Please find below the maximum atomic spin moment and degree of spin polarisation near the Fermi level of 6 crystals of three elements, which I calculated with MS2 in GPAW.

\begin{tabular}{lrr}
\hline
crystal & max. spin moment of an atom (μB) & degree of spin polarisation (\%) \\
\hline
CrCo2Ge (Heusler) & 2.022 & 100.0 \\
CsCuCl3 (P6\_3/mmc) & 0.615 & 100.0 \\
TiTaSi (half-Heusler) & 1.038 & 36.6 \\
Fe2Co5Ni (P4/mmm) & 2.655 & 57.1 \\
MnAu2Sn (Heusler) & 3.985 & 31.2 \\
Mn2TeSe (P4/mmm) & 4.327 & 16.0 \\
\hline
\end{tabular}

The maximum atomic spin moment and the degree of spin polarisation near the Fermi level tend to move in opposite directions: crystals with a larger maximum atomic spin moment mostly show a lower degree of spin polarisation near the Fermi level. This does not hold for CrCo2Ge and TiTaSi. The maximum atomic spin moment of CrCo2Ge is larger, at 2.022 μB against 1.038 μB, but its degree of spin polarisation near the Fermi level is higher, at 100.0 % against 36.6 %. The largest maximum atomic spin moment belongs to Mn2TeSe (4.327 μB), and the smallest maximum atomic spin moment to CsCuCl3 (0.615 μB).